Computed values of mean nearest-neighbour distance and density for crystals that contain boron

For 15 crystals that contain boron, the mean nearest-neighbour distance and density were calculated with MACE-MPA-0 using MACE. The results are collected in the following table. Unlike the other columns, the mean atomic mass is not obtained from the calculations but from the composition.

```
crystal            mean atomic mass (u)  mean nearest-neighbour distance (Å)  density (g/cm³)
TaNbB2 (R-3m)                        74                                 2.30            10.05
Mn2Co21B6 (Fm-3m)                    49                                 2.12             8.23
FeCoNi2B4 (Pmm2)                     34                                 1.95             7.26
TiNi5Si2B (Amm2)                     45                                 2.22             6.90
AgBO2 (I-42d)                        38                                 1.75             6.56
Cd6B2C3O3 (Pmm2)                     56                                 1.92             6.19
CoBC (P-6m2)                         27                                 1.82             6.13
V5SiB2 (I4/mcm)                      38                                 2.20             5.56
GaB3SbAs3 (R3m)                      56                                 2.19             5.45
CrB2 (P6/mmm)                        25                                 1.90             5.42
GaBAs2 (F-43m)                       58                                 2.24             5.10
ScBAs2 (Cm)                          51                                 2.22             4.89
Al3BSb2As2 (Amm2)                    61                                 2.37             4.29
Al2BAs3 (P3m1)                       48                                 2.29             3.91
AlBPN (Pmc2_1)                       21                                 1.80             2.87
```

The mean nearest-neighbour distance ranges from 1.75 Å for AgBO2 to 2.37 Å for Al3BSb2As2. On the whole, the mean atomic mass is higher where the mean nearest-neighbour distance is larger, though the tendency is not strict.

The tendency does not hold for TiNi5Si2B and Cd6B2C3O3. Although the mean nearest-neighbour distance of TiNi5Si2B is larger (2.22 Å, compared with 1.92 Å), its mean atomic mass of 45 u is lower than the 56 u of Cd6B2C3O3. Another exception concerns Al2BAs3 and GaB3SbAs3. Of the two, Al2BAs3 has the larger mean nearest-neighbour distance, 2.29 Å as opposed to 2.19 Å. Its mean atomic mass, however, is lower than that of GaB3SbAs3, at 48 u against 56 u. For TaNbB2 and Al2BAs3 the mean nearest-neighbour distance is 2.30 Å and 2.29 Å, nearly equal, whereas the mean atomic mass is clearly different, 74 u and 48 u.